Calculated band gaps of 13 crystals that contain oxygen (r2SCAN+D3(BJ), GPAW). The mean atomic mass requires no calculation, only the formula.

```
crystal,structure,band gap (eV),mean atomic mass (u)
SnSeO,P3m1,0.00,71.23
CaCuSn2O4,P4mm,0.00,50.63
BaHg2SnO5,P3m1,0.00,81.91
Sr3MgO,Pm-3m,0.00,60.63
Ca2FeClO3,P4/nmm,0.00,31.35
Ba3MgO,Pm-3m,0.00,90.46
ZnSn3O4,Pmm2,0.57,60.69
SnO,Cmce,1.68,67.35
P8Se11O,P1,2.03,56.62
Hg2MoO4,P2_1/c,2.08,80.16
PbO,Pbcm,2.45,111.60
SiO2,P6_322,6.21,20.03
H2O,I4_1/amd,6.35,6.00
```

These entries show no clear dependence of the band gap on the mean atomic mass.